Table of band gap, formation energy and effective electron mass for crystals that contain hafnium

Listed here are 19 crystals that contain hafnium with their band gap, formation energy and effective electron mass. I obtained every value from PBE calculations run in VASP 6.6.1.

```
crystal	structure	band gap (eV)	formation energy (eV/atom)	electron mass (mₑ)
HfPb3F10	Pmmm	3.22	-2.7974	0.460
ZrHf2GeO8	Amm2	2.50	-2.9143	0.743
Ba3HfTi2O9	P4/mmm	1.75	-3.2067	0.675
HfPt2SnS8	C2/m	0.59	-0.6124	0.386
HfTiSn2O6	Fm-3m	1.82	-2.3246	0.249
Zr2HfO6	P-3m1	3.39	-3.4187	0.911
HfSnS4	I-4	1.52	-0.7617	0.624
MgHfO3	Cmcm	3.04	-3.0657	0.385
CaZrHfPbO6	F-43m	3.04	-2.8560	0.387
HfTi2Sn3O9	P4mm	0.92	-2.3634	1.094
HfAl2PbO6	P-3m1	1.25	-2.5498	1.060
HfAg2WO6	C2	1.40	-1.9155	0.799
HfTi3C4	P-43m	0.34	-0.2425	0.544
KYHf2O6	Fm-3m	2.57	-3.0648	0.543
HfZn4Si2GeN8	P1	2.37	-0.6361	0.300
HfSi2SnO8	P-4	3.59	-2.5566	0.907
Li4Hf2SiGeO10	P-4m2	4.51	-2.6413	0.720
ZrHf3O8	Immm	3.72	-3.5124	0.866
Hf2AsBrO2	P2_1	1.17	-2.1271	0.880
```

There is no evident tendency linking formation energy and effective electron mass among these entries. The effective electron mass ranges from 0.249 mₑ for HfTiSn2O6 to 1.094 mₑ for HfTi2Sn3O9. With formation energy values of -2.3246 eV/atom and -2.3634 eV/atom, HfTiSn2O6 and HfTi2Sn3O9 are almost equal in this respect, yet their effective electron mass differs clearly: 0.249 mₑ against 1.094 mₑ.